The calculations used PBEsol as implemented in VASP. They were carried out for 16 point defects in crystals that contain niobium. The table gives the resulting distance to the site's neighbours, change in volume per atom and density of states near the Fermi level.

\begin{tabular}{lrrrrr}
\hline
crystal & crystal structure & defect & mean distance to neighbours (Å) & change in volume (\%) & DOS within 0.4 eV of the Fermi level (states/eV per atom) \\
\hline
TaNbSi2 & Pmm2 & 12.5\% As & 2.88 & 1.246 & 0.45 \\
Nb3As & Pm-3n & 12.5\% Ge & 2.85 & 0.230 & 0.77 \\
Sr2TiNbO6 & I4/m & K-doped, cell of 30 atoms & 2.83 & -0.218 & 0.18 \\
Ta3Nb & Fm-3m & Li-doped, cell of 32 atoms & 2.79 & -0.733 & 1.21 \\
NbSi2 & P6\_222 & 11.1\% Ta & 2.69 & -0.044 & 0.32 \\
NbSiAs & P4/nmm & V-doped, cell of 24 atoms & 2.63 & -1.304 & 0.25 \\
Ta3NbC3 & R3m & P-doped, cell of 28 atoms & 2.36 & 2.783 & 0.38 \\
NbW2CN2 & P-6m2 & Bi-doped, −2.4\% biaxial strain in the (0001) plane, cell of 24 atoms & 2.35 & 2.200 & 0.30 \\
NbPt4MoSi6 & Pm & Co-doped, cell of 24 atoms & 2.35 & -1.428 & 0.29 \\
TiTa3NbC5 & R3m & 11.1\% Pb & 2.34 & 2.626 & 0.32 \\
Nb4WCN4 & P3m1 & P-doped, cell of 40 atoms & 2.33 & 2.376 & 0.23 \\
HfNbN2 & P-6m2 & O-doped, cell of 36 atoms & 2.26 & 0.145 & 0.34 \\
TiNb7N8 & Pmm2 & 14.3\% Ta & 2.18 & 0.045 & 0.27 \\
NbN & NiAs type & 5.56\% Ta & 2.18 & 0.020 & 0.21 \\
ZrNb2CN2 & Immm & Ti-doped, cell of 30 atoms & 2.17 & -1.428 & 0.40 \\
Nb2N & P-31m & 5.56\% Ta & 2.14 & 0.001 & 0.41 \\
\hline
\end{tabular}

Taken together, the 5 crystals that contain carbon average 1.711 % in change in volume per atom. The remaining crystals average −0.185 %. Sorting the crystals by density of states near the Fermi level does not put them in any clear order of change in volume per atom.